## Formation energy and density of crystals of space group R3m

Here the formation energy and density of 16 crystals of space group R3m are shown. Each value was calculated in CP2K 2026.2, with PBE as the method.

```json
[
  {"crystal": "CsLiICl", "formation energy (eV/atom)": -1.5855, "density (g/cm³)": 3.494},
  {"crystal": "NbGaGeC", "formation energy (eV/atom)": 0.2649, "density (g/cm³)": 5.825},
  {"crystal": "Si3Ge3Sn4", "formation energy (eV/atom)": 0.1504, "density (g/cm³)": 4.642},
  {"crystal": "PbSb2P2I2", "formation energy (eV/atom)": 0.0777, "density (g/cm³)": 6.104},
  {"crystal": "Ga2B2Sb3P", "formation energy (eV/atom)": 0.1469, "density (g/cm³)": 5.275},
  {"crystal": "SnPbTeS", "formation energy (eV/atom)": -0.3923, "density (g/cm³)": 6.658},
  {"crystal": "SrSnS3", "formation energy (eV/atom)": -0.7123, "density (g/cm³)": 4.009},
  {"crystal": "Hf2NbN2", "formation energy (eV/atom)": -1.4184, "density (g/cm³)": 11.817},
  {"crystal": "Hg4Te3Se", "formation energy (eV/atom)": -0.2545, "density (g/cm³)": 7.352},
  {"crystal": "CdHgSeS", "formation energy (eV/atom)": -0.4129, "density (g/cm³)": 6.161},
  {"crystal": "NaLaSeO", "formation energy (eV/atom)": -2.0875, "density (g/cm³)": 4.706},
  {"crystal": "Sb3As5", "formation energy (eV/atom)": 0.0145, "density (g/cm³)": 5.875},
  {"crystal": "ScGa2InN4", "formation energy (eV/atom)": -0.3286, "density (g/cm³)": 6.638},
  {"crystal": "Si6SnPb", "formation energy (eV/atom)": 0.2300, "density (g/cm³)": 4.230},
  {"crystal": "SiGePb2", "formation energy (eV/atom)": 0.3394, "density (g/cm³)": 6.681},
  {"crystal": "ZrSi3Ge3C", "formation energy (eV/atom)": 0.2060, "density (g/cm³)": 4.409}
]
```

The lowest density in this set, 3.494 g/cm³, belongs to CsLiICl, and the highest density, 11.817 g/cm³, belongs to Hf2NbN2. No clear relation between density and formation energy can be seen in this table. If Si3Ge3Sn4 is compared with NaLaSeO, almost equal values of density are found, 4.642 g/cm³ and 4.706 g/cm³. The formation energy is clearly different, though: 0.1504 eV/atom and -2.0875 eV/atom.